## Elastic constant C11, elastic constant C13 and longitudinal speed of sound of crystals of space group P3m1

In the table that follows, each of 8 crystals of space group P3m1 is listed with its elastic constant C11, elastic constant C13 and longitudinal speed of sound, as calculated in VASP with PBEsol.

| crystal | C11 (GPa) | C13 (GPa) | longitudinal speed of sound (km/s) |
|---|---|---|---|
| Hg4Te3Se | 61.8 | 29 | 2.8 |
| MgCd3Se2S2 | 78.1 | 41 | 4.0 |
| MgZn5Te6 | 78.7 | 28 | 3.8 |
| Hg6SeS5 | 80.7 | 42 | 3.2 |
| Si2Sn | 126.0 | 35 | 5.6 |
| ScAlIn2N4 | 233.4 | 108 | 6.5 |
| WSi3C4 | 459.3 | 90 | 8.4 |
| TaWMoN3 | 656.0 | 245 | 6.8 |

Of all the crystals in the table, WSi3C4 has the highest longitudinal speed of sound, 8.4 km/s, and Hg4Te3Se the lowest, 2.8 km/s. The longitudinal speed of sound and the elastic constant C11 tend to rise together: where the longitudinal speed of sound is higher, the elastic constant C11 is usually higher too. One exception is MgCd3Se2S2 compared with Hg6SeS5. Its longitudinal speed of sound of 4.0 km/s exceeds the 3.2 km/s of Hg6SeS5, while its elastic constant C11 of 78.1 GPa is lower than the 80.7 GPa of Hg6SeS5. If we split the table, the 3 crystals that contain selenium come to a mean longitudinal speed of sound of 3.3 km/s, and the remaining ones to 6.2 km/s.